Below are the c-axis Drude plasma energy and minimum optical phonon frequency for 14 crystals that contain niobium, calculated with PBEsol as implemented in VASP 6.6.1.

| crystal | structure | c-axis Drude plasma energy (eV) | min. optical phonon at Γ (cm⁻¹) |
|---|---|---|---|
| TiNbAsC | R3m | 1.6 | 170.93 |
| TiNbPC | R3m | 1.9 | 201.42 |
| Ti2NbRu3 | P4/mmm | 2.9 | 106.08 |
| TiNbGe2 | R-3m | 3.2 | 170.05 |
| TiNbCu | P4/nmm | 3.7 | 103.55 |
| Ta2NbRu3 | P4/mmm | 4.2 | 68.72 |
| Ta2NbC3 | I4/mmm | 4.4 | 136.53 |
| TiNbC | R3m | 4.8 | 219.99 |
| Nb2W3 | I4/mmm | 6.8 | 106.04 |
| NbMo2 | I4/mmm | 6.9 | 194.96 |
| NbMo5 | P4/mmm | 7.5 | 106.43 |
| NbRh | P4/mmm | 7.8 | 159.55 |
| Nb2CN | P4/mmm | 8.5 | 162.12 |
| TaNb | P4/nmm | 8.6 | 103.44 |

In this table the minimum optical phonon frequency and the c-axis Drude plasma energy show no clear relation to each other. For Ti2NbRu3 and Nb2W3 the minimum optical phonon frequency is practically the same (106.08 cm⁻¹ and 106.04 cm⁻¹), whereas the c-axis Drude plasma energy comes out at 2.9 eV and 6.8 eV respectively. For the 6 crystals that contain titanium, the mean c-axis Drude plasma energy is 3.0 eV. The rest of the table averages 6.8 eV. Of all the entries, TaNb shows the highest c-axis Drude plasma energy (8.6 eV) and TiNbAsC the lowest (1.6 eV).